The following values of change in volume per atom and substitution energy were calculated for 6 point defects in crystals that contain yttrium with PET-MAD-S 1.6+D3(BJ), using UPET.

<table>
<tr><th>crystal</th><th>crystal structure</th><th>defect</th><th>change in volume (%)</th><th>substitution energy (eV)</th></tr>
<tr><td>YAlO3</td><td>Imma</td><td>Cd-doped, cell of 40 atoms</td><td>0.0</td><td>7.33</td></tr>
<tr><td>Y2ScGaN4</td><td>R-3m</td><td>Ca-doped, cell of 32 atoms</td><td>-0.3</td><td>1.94</td></tr>
<tr><td>YNbO4</td><td>P2/c</td><td>Pb-doped, cell of 24 atoms</td><td>1.1</td><td>8.48</td></tr>
<tr><td>Y2ScInN4</td><td>R3m</td><td>Si-doped, cell of 32 atoms</td><td>-0.5</td><td>-0.14</td></tr>
<tr><td>YScPt2Bi2</td><td>P-4m2</td><td>Se-doped, cell of 24 atoms</td><td>-1.0</td><td>-0.02</td></tr>
<tr><td>Y3Al2GaIn2N8</td><td>Cm</td><td>Zr-doped, cell of 32 atoms</td><td>-1.8</td><td>-0.65</td></tr>
</table>

The largest change in volume per atom in the table belongs to Pb-doped YNbO4, at 1.1 %. The smallest change in volume per atom belongs to Zr-doped Y3Al2GaIn2N8, at -1.8 %. The substitution energy and the change in volume per atom generally rise together across the table. The tendency does not hold for Se-doped YScPt2Bi2 and Si-doped Y2ScInN4. The substitution energy of Se-doped YScPt2Bi2 is higher, -0.02 eV against -0.14 eV, but its change in volume per atom, -1.0 %, is smaller than that of Si-doped Y2ScInN4, -0.5 %. All defects are neutral, and their energies refer to atoms exchanged with the pure elements.